## Results for crystals of two elements: minimum direct gaps

Calculated minimum direct gaps for 13 crystals of two elements are tabulated here. Method: HSE06, program: the unnamed code. Before these runs, all structures were relaxed using LDA. The atomic mass column is taken from the formula and was not calculated.

| crystal | minimum direct gap (eV) | mean atomic mass (u) |
|---|---|---|
| HfO2 (P4_2/nmc) | 6.50 | 70.2 |
| ZrO2 (P4_2/nmc) | 5.85 | 41.1 |
| TiO2 (C2/m) | 4.71 | 26.6 |
| Ga2O3 (C2/m) | 4.45 | 37.5 |
| TiO2 (P4_2/nmc) | 4.05 | 26.6 |
| CeO2 (fluorite) | 3.86 | 57.4 |
| TiO2 (rutile) | 3.46 | 26.6 |
| Al4C3 (R-3m) | 2.91 | 20.6 |
| SiGe (zinc blende) | 2.84 | 50.4 |
| Cu2O (Pn-3m) | 2.21 | 47.7 |
| Cr2S3 (R-3) | 1.27 | 40.0 |
| Si3Ge (P2/m) | 1.17 | 39.2 |
| PbTe (rock salt) | 1.01 | 167.4 |

No clear link between the mean atomic mass and the minimum direct gap is visible here. Crystals that contain oxygen, 8 in all, show a mean minimum direct gap of 4.39 eV. For the others the mean is 1.84 eV.